For each of 12 point defects in crystals that contain arsenic, the gap between filled and empty levels and maximum atomic spin moment were calculated with r2SCAN using VASP and are given in the table below.

<table>
<tr><th>crystal</th><th>crystal structure</th><th>defect</th><th>gap between filled and empty levels (eV)</th><th>max. spin moment of an atom (μB)</th></tr>
<tr><td>InAs</td><td>zinc blende</td><td>25% Mn</td><td>0.000</td><td>4.04</td></tr>
<tr><td>CdAs2</td><td>I4_122</td><td>Re-doped, cell of 24 atoms</td><td>0.000</td><td>0.65</td></tr>
<tr><td>ScAsO4</td><td>I4_1/amd</td><td>As vacancy, cell of 35 atoms</td><td>1.336</td><td>0.41</td></tr>
<tr><td>Ga3AsN2</td><td>Cmc2_1</td><td>Ga vacancy (3-fold site), cell of 35 atoms</td><td>0.312</td><td>0.34</td></tr>
<tr><td>SbAsO4</td><td>–</td><td>Cl-doped, sheet, cell of 24 atoms</td><td>1.094</td><td>0.26</td></tr>
<tr><td>Al4SbAs3</td><td>Pmm2</td><td>Sb interstitial, cell of 33 atoms</td><td>0.211</td><td>0.22</td></tr>
<tr><td>Ca4BiAs</td><td>I4mm</td><td>Ni-doped, cell of 30 atoms</td><td>0.000</td><td>0.19</td></tr>
<tr><td>AgHgAsS3</td><td>Cc</td><td>Ag vacancy, cell of 35 atoms</td><td>0.178</td><td>0.19</td></tr>
<tr><td>Al3SbAs2</td><td>I-4m2</td><td>Al-on-Sb antisite, cell of 30 atoms</td><td>0.354</td><td>0.16</td></tr>
<tr><td>In7As5P2</td><td>R3m</td><td>As vacancy (site 2 of 5), cell of 41 atoms</td><td>0.000</td><td>0.11</td></tr>
<tr><td>K2SnAs2</td><td>Ibam</td><td>Sb-doped, cell of 30 atoms</td><td>0.308</td><td>0.09</td></tr>
<tr><td>Ga3In3AsP5</td><td>P3m1</td><td>P-on-Ga antisite (site 2 of 3), cell of 36 atoms</td><td>0.121</td><td>0.00</td></tr>
</table>

The maximum atomic spin moment is largest for InAs with 25% Mn, at 4.04 μB, and smallest for the P-on-Ga antisite in Ga3In3AsP5, at 0.00 μB. In this table, the gap between filled and empty levels and the maximum atomic spin moment show no clear relation. Mean maximum atomic spin moment: 1.38 μB for the 3 crystals that contain indium, 0.28 μB for the rest.